Maximum atomic spin moment and lattice parameter a of crystals with the cubic perovskite structure

The table holds calculated maximum atomic spin moment and lattice parameter a. It covers 14 crystals with the cubic perovskite structure. The calculations used r2SCAN in VASP 6.6.1.

<table>
<tr><th>crystal</th><th>max. spin moment of an atom (μB)</th><th>a (Å)</th></tr>
<tr><td>MgMnO3</td><td>2.7</td><td>3.6796</td></tr>
<tr><td>CaMnO3</td><td>2.7</td><td>3.7274</td></tr>
<tr><td>SrVO3</td><td>1.0</td><td>3.8466</td></tr>
<tr><td>CeGaO3</td><td>1.0</td><td>3.8652</td></tr>
<tr><td>VPbO3</td><td>1.1</td><td>3.8782</td></tr>
<tr><td>LaCrO3</td><td>2.7</td><td>3.8842</td></tr>
<tr><td>KCrH3</td><td>3.8</td><td>3.8869</td></tr>
<tr><td>BaFeO3</td><td>3.5</td><td>3.9407</td></tr>
<tr><td>NiHgF3</td><td>1.8</td><td>4.0185</td></tr>
<tr><td>KFeF3</td><td>3.7</td><td>4.0887</td></tr>
<tr><td>KVF3</td><td>2.7</td><td>4.1311</td></tr>
<tr><td>RbFeF3</td><td>3.7</td><td>4.1515</td></tr>
<tr><td>RbMnF3</td><td>4.6</td><td>4.2321</td></tr>
<tr><td>CsMnF3</td><td>4.6</td><td>4.3226</td></tr>
</table>

The lattice parameter a is largest for CsMnF3, 4.3226 Å, and smallest for MgMnO3, 3.6796 Å. As a rule, the lattice parameter a is larger where the maximum atomic spin moment is larger. The rule is not strict.

Compare KCrH3 and KVF3. The maximum atomic spin moment of KCrH3 is larger: 3.8 μB against 2.7 μB. But its lattice parameter a is smaller: 3.8869 Å against 4.1311 Å. Likewise, the maximum atomic spin moment of MgMnO3, 2.7 μB, is larger than that of VPbO3, 1.1 μB. The lattice parameter a of MgMnO3 is smaller, however: 3.6796 Å compared with 3.8782 Å.